## Computed mean nearest-neighbour distance and electron affinity for a set of films that contain sulfur

The table contains 8 films that contain sulfur. For each crystal it shows the mean nearest-neighbour distance and electron affinity, calculated with PBE in CP2K 2026.2.

| crystal | crystal structure | film | mean nearest-neighbour distance (Å) | electron affinity (eV) |
|---|---|---|---|---|
| BaS(110) | rock salt | 11.2 Å | 3.1327 | 1.861 |
| Pb6SeS5(100) | C2/m | 19.2 Å | 2.8642 | 4.001 |
| Ca3Se2S(11-20) | P-6m2 | 4.1 Å | 2.7511 | 2.746 |
| Ge2TeS(010) | Cm | 12.1 Å | 2.5208 | 3.944 |
| Al2Rh4S9(0001) | – | 8 Å, Al at the surface | 2.3331 | 5.138 |
| Co2SbAsS2(001) | P2_1 | 11.5 Å | 2.2925 | 4.579 |
| Rh2S3(0001) | – | 8 Å, Rh at the surface | 2.2924 | 4.833 |
| Hf3S2O4(101) | – | 9 Å, S at the surface | 2.2533 | 4.784 |

The mean nearest-neighbour distance is largest for BaS(110), at 3.1327 Å, and smallest for Hf3S2O4(101), at 2.2533 Å. In general, the electron affinity is smaller where the mean nearest-neighbour distance is larger, although there are exceptions. Compare Al2Rh4S9(0001) and Hf3S2O4(101). Al2Rh4S9(0001) has the larger mean nearest-neighbour distance, 2.3331 Å against 2.2533 Å. Its electron affinity, however, is larger: 5.138 eV against 4.784 eV.